# Sulfur vacancies: calculated defect formation energy and maximum gap near the Fermi level

Listed below are defect formation energy and maximum gap near the Fermi level for 12 sulfur vacancies. None of the values is measured, since all come from PBEsol calculations in VASP.

| crystal | crystal structure | defect | defect formation energy (eV) | max. gap near the Fermi level (eV) |
|---|---|---|---|---|
| KCSN | Pbcm | S vacancy, cell of 31 atoms | 1.389 | 4.01 |
| ZnCd3S4 | P-42m | S vacancy, −0.5% biaxial strain in the (001) plane, cell of 31 atoms | 2.424 | 1.89 |
| GeS2 | I-42d | S vacancy, cell of 29 atoms | 0.829 | 1.78 |
| MgS | P6_3mc | S vacancy (site 2 of 2), cell of 31 atoms | 4.232 | 1.63 |
| ZnHgS2 | R3m | S vacancy (next to 3 Hg and 1 Zn), cell of 27 atoms | 0.809 | 1.48 |
| Zn5SeS4 | R3m | S vacancy (site 4 of 4), cell of 29 atoms | 3.749 | 1.42 |
| Na6LiAgS4 | C2/m | S vacancy (next to 1 Li), cell of 23 atoms | 3.916 | 1.31 |
| Mg3Zn3CdHg5S12 | P31m | S vacancy (site 4 of 6), cell of 23 atoms | 1.663 | 1.15 |
| Zn2CdHgS4 | Cm | S vacancy (next to 3 Cd and 1 Zn), +1% biaxial strain in the (10-10) plane, cell of 31 atoms | 2.415 | 1.00 |
| MgGeCS | Pmm2 | S vacancy, cell of 31 atoms | 2.600 | 0.59 |
| Cd2HgS3 | P3m1 | S vacancy (site 6 of 6), cell of 35 atoms | 2.692 | 0.47 |
| ZnHgSeS | R3m | S vacancy, cell of 27 atoms | 1.743 | 0.31 |

The maximum gap near the Fermi level varies without a clear dependence on the defect formation energy. Defects here are uncharged. The pure elements serve as the reservoir for atoms added or removed.